## Calculated maximum zone-centre phonon frequency without LO shift and Young's modulus: crystals that contain arsenic

In VASP, we ran LDA calculations on 9 crystals that contain arsenic. The table holds the resulting maximum zone-centre phonon frequency without LO shift and Young's modulus. Keep in mind that the mean atomic mass is given by the formula. It is not an output of the calculations.

| crystal | max. phonon at Γ, no LO shift (cm⁻¹) | Young's modulus (GPa) | mean atomic mass (u) |
|---|---|---|---|
| AlB3As2P2 (R3m) | 756.82 | 230 | 33.9 |
| AlAs (rock salt) | 196.09 | 97 | 51.0 |
| Al2InAs3 (I-4m2) | 372.43 | 92 | 65.6 |
| Al2GaSbAs2 (P3m1) | 370.31 | 90 | 65.9 |
| Al2SbAs (R3m) | 360.98 | 87 | 62.7 |
| In3AsP2 (Imm2) | 329.22 | 83 | 80.2 |
| Al2In2SbAs3 (Pm) | 355.86 | 81 | 78.8 |
| In3As2P (I-4m2) | 304.53 | 77 | 87.5 |
| Al2BiAs (P3m1) | 350.64 | 70 | 84.5 |

If you compare the mean atomic mass and the Young's modulus column, you will see that a higher mean atomic mass mostly goes with a lower Young's modulus. Not every pair fits. Take Al2InAs3 (mean atomic mass 65.6 u, Young's modulus 92 GPa) and Al2SbAs (mean atomic mass 62.7 u, Young's modulus 87 GPa): Al2InAs3 has the higher mean atomic mass, yet its Young's modulus is higher. Of all crystals in the table, AlB3As2P2 has the highest Young's modulus (230 GPa), and Al2BiAs has the lowest Young's modulus (70 GPa).